### Films that contain oxygen: computed electron affinity, minimum direct gap and ionisation energy

This entry collects electron affinity, minimum direct gap and ionisation energy of 15 films that contain oxygen, each obtained with HSEsol in VASP 6.6.1. The geometries were relaxed with PBE prior to these calculations.

| crystal | crystal structure | film | electron affinity (eV) | minimum direct gap (eV) | ionisation energy (eV) |
|---|---|---|---|---|---|
| NaLaO2(110) | I4_1/amd | 10.2 Å | 1.439 | 3.1 | 4.5 |
| LaCuO2(11-20) | – | 8 Å, La at the surface | 1.362 | 3.6 | 4.9 |
| MgO(001) | Pm-3n | 6.6 Å | 3.512 | 1.7 | 5.1 |
| Bi2SeO2(101) | I4/mmm | 7.5 Å | 2.923 | 2.6 | 5.4 |
| AlInCu2O4(11-20) | P-3m1 | 7.8 Å | 4.025 | 1.5 | 5.5 |
| HfO2(001) | rutile | 4.8 Å | 1.932 | 4.0 | 5.9 |
| ZrO2(100) | P4_2/nmc | 9.1 Å | 1.779 | 4.5 | 6.1 |
| LaAlCu2O4(11-20) | – | 8 Å, Al at the surface | 2.859 | 3.5 | 6.4 |
| MgZnO2(11-20) | R3m | 6.5 Å | 3.275 | 3.7 | 6.8 |
| CeO2(111) | fluorite | 9.5 Å | 3.879 | 3.5 | 7.3 |
| MgAlGaO4(11-20) | R3m | 6.3 Å | 3.318 | 4.0 | 7.4 |
| TiO2(001) | P4_2/mnm | 8.9 Å | 3.487 | 4.0 | 7.5 |
| In2O3(10-11) | R-3c | 9.2 Å | 5.673 | 2.1 | 7.8 |
| SnO2(110) | – | 7 Å, Sn at the surface | 5.135 | 3.0 | 8.0 |
| GeO2(0001) | P3_121 | 9.6 Å | 4.581 | 5.1 | 9.7 |

The ionisation energy of GeO2(0001), 9.7 eV, is the highest ionisation energy listed, while that of NaLaO2(110), 4.5 eV, is the lowest ionisation energy. Where the electron affinity is larger, the ionisation energy is mostly higher too. Compare MgO(001) with LaAlCu2O4(11-20): the electron affinity is 3.512 eV against 2.859 eV, while the ionisation energy is 5.1 eV against 6.4 eV, so the ionisation energy of MgO(001) is lower despite its larger electron affinity. A close electron affinity, 3.512 eV against 3.487 eV, does not give MgO(001) and TiO2(001) a close ionisation energy, which is 5.1 eV against 7.5 eV. The mean ionisation energy is 5.3 eV for the 3 crystals that contain lanthanum and 6.9 eV for all others.